**Calculated density of states near the Fermi level and work function for films with (10-10) faces that contain nitrogen**

The table below lists 8 films with (10-10) faces that contain nitrogen with their density of states near the Fermi level and work function, all calculated with r2SCAN in the unnamed code. The crystal structures were not relaxed with the same method. That step had already been done with PBE.

```
crystal              crystal structure                    film  DOS within 0.2 eV of the Fermi level (states/eV per atom)  work function (eV)
MoN(10-10)                    P6_3/mmc                   5.0 Å                                                      0.453                4.45
HfW5N6(10-10)                    P-31m                  13.0 Å                                                      0.507                4.18
Sc2VN3(10-10)                        –  8 Å, Sc at the surface                                                      0.412                2.93
AlW2N(10-10)                  P6_3/mmc                  12.3 Å                                                      0.488                4.49
Sc4V3In2N9(10-10)                    –  8 Å, In at the surface                                                      0.186                4.80
ZrHf5N6(10-10)                   P-62m                  14.2 Å                                                      0.427                4.15
Zr3HfNb2C3N3(10-10)               P31m                   4.8 Å                                                      0.520                3.52
VMoN2(10-10)                  P6_3/mmc                   9.7 Å                                                      0.553                4.66
```

We find no clear connection between the density of states near the Fermi level and the work function in these crystals. For the density of states near the Fermi level, the two extremes are VMoN2(10-10), at 0.553 states/eV per atom, and Sc4V3In2N9(10-10), at 0.186 states/eV per atom.